With LDA in SIESTA, we calculate the gap between filled and empty levels and maximum atomic spin moment of 6 point defects in crystals that contain carbon and list them below. All structures here are relaxed beforehand with PBEsol.

```
crystal   crystal structure                                                               defect  gap between filled and empty levels (eV)  max. spin moment of an atom (μB)
In2CS                   R3m                           In vacancy (4-fold site), cell of 27 atoms                                      0.00                              0.71
ZrSiC2                  R3m  B-doped, +3.6% biaxial strain in the (0001) plane, cell of 28 atoms                                      0.00                              0.37
Si4SnC5                 I-4                                         Si vacancy, cell of 29 atoms                                      0.00                              0.52
CaMgC2O6                R-3                                         Mg vacancy, cell of 39 atoms                                      0.03                              0.15
SnC3O8                   C2                                           Al-doped, cell of 24 atoms                                      0.48                              0.36
CO2                    Ima2                                                              12.5% P                                      0.62                              0.77
```

If we take the 3 crystals that contain oxygen, their gap between filled and empty levels averages 0.38 eV. The rest average 0.00 eV. The gap between filled and empty levels does not follow the maximum atomic spin moment in any clear way across these crystals.